Using the unnamed code with PBEsol, we computed the shortest interatomic distance, density and volume per atom of 8 crystals of space group Pa-3. The table gives the values.

<table>
<tr><th>crystal</th><th>shortest distance (Å)</th><th>density (g/cm³)</th><th>volume per atom (Å³)</th></tr>
<tr><td>MgF2</td><td>2.02</td><td>3.40</td><td>10.13</td></tr>
<tr><td>FeS2</td><td>2.18</td><td>5.28</td><td>12.57</td></tr>
<tr><td>GaAs</td><td>2.42</td><td>5.78</td><td>20.77</td></tr>
<tr><td>AuSb2</td><td>2.77</td><td>9.84</td><td>24.78</td></tr>
<tr><td>PtAs2</td><td>2.42</td><td>10.71</td><td>17.82</td></tr>
<tr><td>PtSb2</td><td>2.68</td><td>10.79</td><td>22.49</td></tr>
<tr><td>IrO2</td><td>1.99</td><td>12.95</td><td>9.58</td></tr>
<tr><td>Bi2Pt</td><td>2.78</td><td>13.41</td><td>25.31</td></tr>
</table>

The largest shortest interatomic distance in the table was found for Bi2Pt, at 2.78 Å. The smallest shortest interatomic distance was that of IrO2, at 1.99 Å. There was a general trend in the table for the volume per atom to be larger when the shortest interatomic distance was larger. We split the table into the 3 crystals that contain platinum and the rest. Their mean shortest interatomic distances were 2.63 Å and 2.28 Å.